The following 11 germanium vacancies are listed with their maximum gap near the Fermi level, maximum shift of a host atom and defect formation energy, as calculated in the unnamed code with rVV10.

| crystal | crystal structure | defect | max. gap near the Fermi level (eV) | max. shift of a host atom (Å) | defect formation energy (eV) |
|---|---|---|---|---|---|
| Sc2Ge2Te5 | P-3m1 | Ge vacancy, cell of 35 atoms | 0.795 | 0.31 | 0.403 |
| Ge4SnTe4Se | R3m | Ge vacancy (site 4 of 4), cell of 29 atoms | 0.793 | 0.17 | 0.932 |
| Ge4SnTe4S | Cm | Ge vacancy (site 3 of 4), cell of 29 atoms | 0.852 | 0.16 | 1.044 |
| GeBiSbTe4 | R-3m | Ge vacancy (site 2 of 2), cell of 41 atoms | 0.409 | 0.11 | 1.106 |
| Ge4TeSe2S | Pm | Ge vacancy (next to 2 Se and 1 Te), cell of 31 atoms | 0.588 | 0.50 | 1.148 |
| GeSe | Pnma | Ge vacancy, +2% biaxial strain in the (100) plane, cell of 31 atoms | 1.064 | 0.36 | 1.239 |
| GeBi2Te4 | R3m | Ge vacancy, cell of 27 atoms | 0.328 | 0.20 | 1.297 |
| Ge2SnPbSe4 | Pm | Ge vacancy (site 1 of 2), cell of 31 atoms | 0.474 | 0.39 | 1.532 |
| GeSb2Se4 | R3m | Ge vacancy, cell of 27 atoms | 0.277 | 0.21 | 1.607 |
| Ge2Sn2Se3S | Pm | Ge vacancy (site 2 of 4), cell of 31 atoms | 0.670 | 0.47 | 1.610 |
| GeSnO2 | P4/nmm | Ge vacancy, cell of 31 atoms | 0.998 | 0.25 | 1.619 |

Sorting by defect formation energy gives no clear pattern in maximum gap near the Fermi level. Defect energies are for neutral defects, with atoms exchanged with the pure elements.